Here we summarize LDA (VWN) calculations in FLEUR of the maximum atomic spin moments for 9 crystals of space group I4/mmm. We took the structures as relaxed with PBE and did not relax them again. The mean atomic mass is included for reference and follows from the formula, not from any calculation.

| crystal | max. spin moment of an atom (μB) | mean atomic mass (u) |
|---|---|---|
| MgFe2B2 | 1.192 | 31.5 |
| YFe2B2 | 0.508 | 44.4 |
| Al8Co4Ni2PtRh | 0.378 | 54.2 |
| Fe | 1.429 | 55.8 |
| Fe4Co | 2.600 | 56.5 |
| Fe6Co4NiPd | 2.762 | 61.3 |
| EuCo2Si2 | 6.534 | 65.2 |
| AlFe2W | 0.876 | 80.6 |
| EuGa4 | 6.741 | 86.2 |

There is a tendency for the mean atomic mass and the maximum atomic spin moment to rise together, so a higher mean atomic mass usually comes with a larger maximum atomic spin moment. The trend does not hold for AlFe2W and Fe4Co. With 80.6 u against 56.5 u, AlFe2W has the higher mean atomic mass, and still its maximum atomic spin moment, at 0.876 μB, is smaller than that of Fe4Co, at 2.600 μB.

A second exception is Al8Co4Ni2PtRh against MgFe2B2: Al8Co4Ni2PtRh has the higher mean atomic mass (54.2 u against 31.5 u), yet its maximum atomic spin moment of 0.378 μB is smaller than the 1.192 μB of MgFe2B2. The maximum atomic spin moment spans from 0.378 μB for Al8Co4Ni2PtRh to 6.741 μB for EuGa4. Crystals that contain iron, 6 in this table, average 1.561 μB in maximum atomic spin moment, while the others average 4.551 μB.